# Overview of density of states near the Fermi level and work function in sheets that contain selenium

For this table we calculated the density of states near the Fermi level and work function of 6 sheets that contain selenium, using LDA as implemented in SIESTA. We started from structures that had been relaxed with r2SCAN+D3(BJ).

```
crystal	form	DOS within 0.2 eV of the Fermi level (states/eV per atom)	work function (eV)
NbMoSe4	2 layers	0.64	5.9
HfTaSe2S2	single layer	0.37	5.3
HfTiTe2Se2	single layer	0.33	5.2
NbSnSeS3	2 layers	0.21	5.7
HfTiSe4	3 layers	0.19	5.6
Nb2PdSe2S4	2 layers	0.17	5.6
```

In this table, work function and density of states near the Fermi level do not appear to be related in any clear way. The density of states near the Fermi level spans from 0.17 states/eV per atom for Nb2PdSe2S4 up to 0.64 states/eV per atom for NbMoSe4.